# Computed Poisson's ratio and minimum direct gap of crystals of two elements

The table lists the Poisson's ratio and minimum direct gap of 17 crystals of two elements, calculated with PBE+D3(BJ) in VASP.

```
crystal,Poisson's ratio,minimum direct gap (eV)
InSe (P6_3/mmc),0.278,0.360
HgTe (P3_221),0.284,0.591
HgSe (P3_221),0.288,0.665
SnO2 (P4_2/mnm),0.297,0.788
In2S3 (P-3m1),0.282,1.104
HfS3 (P2_1/m),0.242,1.145
WO2 (P6_3/mmc),0.264,1.532
SnS2 (I-42d),0.247,1.636
MoS2 (P6_3/mmc),0.207,1.707
Sc2Se3 (R-3m),0.249,1.716
Al2S3 (P-3m1),0.264,1.811
MgTe (zinc blende),0.361,2.523
SiS2 (Ibam),0.305,3.003
CdCl2 (R-3m),0.297,3.620
MgI2 (R-3m),0.252,3.659
ZrO2 (CdI2 type),0.264,4.392
MgBr2 (R-3m),0.261,4.400
```

MgTe shows the highest Poisson's ratio in the table (0.361). The lowest Poisson's ratio belongs to MoS2 (0.207). The data give no clear connection between minimum direct gap and Poisson's ratio.